## Calculated mean nearest-neighbour distances for crystals that contain zinc

We calculate the mean nearest-neighbour distances of 7 crystals that contain zinc with rigid-ion Morse, using LAMMPS 22 Jul 2025, and collect the results below. Unlike the other columns, the mean atomic mass follows from the formula rather than from the calculations.

```
crystal,mean atomic mass (u),mean nearest-neighbour distance (Å)
Mg3Zn2O5 (Immm),28.37,2.094
Mg5ZnO6 (P2/m),23.57,2.109
MgZnO2 (Pmn2_1),30.42,1.966
ZnNiO2 (Cm),39.02,1.966
Mg3ZnO4 (P-6m2),25.29,2.017
MgZnO2 (Pna2_1),30.42,1.966
MgZn5O6 (P-4m2),37.27,1.968
```

In general, where the mean nearest-neighbour distance is larger, the mean atomic mass is lower. One exception is MgZn5O6 compared with MgZnO2 (Pmn2_1). Its mean nearest-neighbour distance is larger (1.968 Å against 1.966 Å), while its mean atomic mass is higher (37.27 u against 30.42 u). The mean nearest-neighbour distance hardly separates MgZnO2 (Pmn2_1) (1.966 Å) from MgZn5O6 (1.968 Å), while the mean atomic mass does: 30.42 u against 37.27 u.